# Results on phonon-limited resistivity at 300 K and volume per atom for crystals of space group Fm-3m

The table below lists the phonon-limited resistivity at 300 K and volume per atom of 13 crystals of space group Fm-3m, as calculated with r2SCAN in the unnamed code.

```
crystal,resistivity from phonons at 300 K (μΩ cm),volume per atom (Å³)
Mg2Sc6O,70,20.91
Sc6Ga2O,79,18.55
InAg7,4,17.80
Nb3Mo,12,17.27
AlAg7,5,16.99
NbMo3,6,16.14
TaMo3,6,16.11
InPd7,16,15.41
Al7Cu,6,15.27
Rh7Sn,10,14.36
InCu6Sn,6,13.89
K2NbRuO6,23,12.14
Ni6Cu2C,7,10.24
```

Of the crystals in the table, Mg2Sc6O has the largest volume per atom, at 20.91 Å³, and Ni6Cu2C the smallest, at 10.24 Å³. The values of volume per atom and phonon-limited resistivity at 300 K do not appear to be related in any systematic way here. For the 3 entries that contain copper, the mean volume per atom amounts to 13.13 Å³, as against 16.57 Å³ for the remainder.